Net spin moment per atom, formation energy and elastic constant C11 across crystals of the Cu3Au type

Below are 7 crystals of the Cu3Au type. The net spin moment per atom, formation energy and elastic constant C11 in the table come from r2SCAN calculations run in VASP 6.6.1.

```
crystal  net moment per atom (μB)  formation energy (eV/atom)  C11 (GPa)
MnPt3                       1.154                     −0.5245     321.48
Mn3Si                       2.165                     −0.1541     141.31
FePd3                       1.115                     −0.1574     252.91
MnNi3                       1.385                     −0.2117     261.91
FePt3                       1.195                     −0.2876     325.77
FeNi3                       1.314                     −0.1265     298.41
VAu3                        0.888                     −0.0050     149.03
```

- Mn3Si sits at the low end with an elastic constant C11 of 141.31 GPa, and FePt3 at the high end with 325.77 GPa.
- The elastic constant C11 and the formation energy tend to move in opposite directions in this table.
- An exception to this is FeNi3 compared with FePd3. Its elastic constant C11 is higher (298.41 GPa against 252.91 GPa), and still its formation energy (−0.1265 eV/atom) is higher than that of FePd3 (−0.1574 eV/atom).